Here are 8 crystals that contain potassium. Their band gaps were calculated with TPSS in VASP 6.6.1. The structures were relaxed with PBEsol beforehand. The mean atomic mass column is taken from the formula, not calculated.

| crystal | structure | band gap (eV) | mean atomic mass (u) |
|---|---|---|---|
| KYCu2O4 | Amm2 | 0.00 | 39.89 |
| KSnAs | P6_3mc | 0.58 | 77.58 |
| K2VAgSe4 | Fddd | 1.09 | 69.11 |
| KTiPCl | R3m | 0.00 | 38.35 |
| K2PtI4 | P4/mmm | 1.34 | 111.55 |
| KScI2N2 | P4/mbm | 0.00 | 60.98 |
| K2TaCl6 | Fm-3m | 0.00 | 52.43 |
| K2VAgTe4 | Fddd | 0.67 | 93.43 |

The mean atomic mass and the band gap tend to move together: higher mean atomic mass, larger band gap. KSnAs and K2VAgSe4 go against this: KSnAs has the higher mean atomic mass (77.58 u vs 69.11 u), yet its band gap is smaller (0.58 eV vs 1.09 eV).